### Maximum shift of a host atom and defect formation energy computed for point defects in crystals that contain gallium

Here are 9 point defects in crystals that contain gallium with their maximum shift of a host atom and defect formation energy. The values were calculated with PET-OMat-S, using UPET 0.3.1.

| crystal | crystal structure | defect | max. shift of a host atom (Å) | defect formation energy (eV) |
|---|---|---|---|---|
| NaGa4 | I4/mmm | Na vacancy, cell of 24 atoms | 0.07 | 0.32 |
| GaBAsP | P3m1 | As-on-B antisite, cell of 36 atoms | 0.43 | 0.57 |
| GaBBi2 | P3m1 | Ga interstitial, cell of 37 atoms | 0.17 | 0.93 |
| GaIn3As4 | P-43m | As vacancy, cell of 31 atoms | 0.51 | 2.11 |
| Ga4In2Sb5P | Pm | Ga vacancy (site 4 of 4), cell of 23 atoms | 0.55 | 2.15 |
| AlGa5P6 | Cm | P-on-Ga antisite (site 5 of 5), cell of 24 atoms | 0.12 | 2.42 |
| Ga2SeS | – | S vacancy, sheet, cell of 31 atoms | 0.44 | 2.61 |
| GaMo4Se8 | F-43m | Se vacancy (3-fold site), cell of 25 atoms | 0.11 | 3.25 |
| GaMo4Se4S4 | Cm | S vacancy (site 3 of 3), cell of 25 atoms | 0.10 | 3.68 |

I could not find any clear connection between the defect formation energy and the maximum shift of a host atom in these crystals. The 3 crystals that contain selenium have a mean defect formation energy of 3.18 eV, the others one of 1.42 eV. The defect formation energy is highest for the S vacancy in GaMo4Se4S4 (3.68 eV) and lowest for the Na vacancy in NaGa4 (0.32 eV).